# Calculated density, Debye temperature and Poisson's ratio of crystals that contain selenium

The table lists the density, Debye temperature and Poisson's ratio of 8 crystals that contain selenium, all calculated with PET-OMAD-S in UPET 0.3.1.

```
crystal,structure,density (g/cm³),elastic Debye temperature (K),Poisson's ratio
AlInCu2Se4,I-4,5.36,243.6,0.342
Pb2SeS,C2/m,8.06,189.4,0.296
Mg2SeS,P4/mmm,3.52,452.2,0.223
Cd4Te3Se,Cm,5.79,157.8,0.359
Rb2SeBr6,Fm-3m,4.22,134.4,0.266
CdSnSe2,R3m,5.68,163.8,0.357
Be5CdSe6,P3m1,4.71,358.5,0.263
ZnHgSnSeS3,P1,5.42,203.6,0.264
```

There is a tendency for the density to be higher in crystals whose Poisson's ratio is higher. Compare CdSnSe2 with Pb2SeS: a higher Poisson's ratio for CdSnSe2 (0.357 against 0.296) comes with a lower density (5.68 g/cm³ against 8.06 g/cm³). The 3 crystals that contain sulfur have a mean Poisson's ratio of 0.261, the others one of 0.317.